### The lattice parameter a and effective electron mass of crystals of space group Fm-3m that contain oxygen

Here we collect the lattice parameter a and effective electron mass of 11 crystals of space group Fm-3m that contain oxygen. Every value was calculated with SCAN, using VASP.

```
crystal    a (Å)  electron mass (mₑ)
SrCaTi2O6  7.758                0.59
KYSn2O6    8.041                0.24
SrCaSn2O6  8.075                0.23
HfSnPb2O6  8.159                0.29
Ba2ZrTiO6  8.187                0.66
SrHf2PbO6  8.192                0.37
Sr2ZrSnO6  8.201                0.38
BaSrHf2O6  8.246                0.48
Ba2ZrSnO6  8.324                0.45
Sr2ZrPbO6  8.382                0.37
LaTaSn2O6  8.578                0.28
```

Sorting by effective electron mass leaves the lattice parameter a scattered without a clear pattern. The lattice parameter a ranges from 7.758 Å for SrCaTi2O6 up to 8.578 Å for LaTaSn2O6.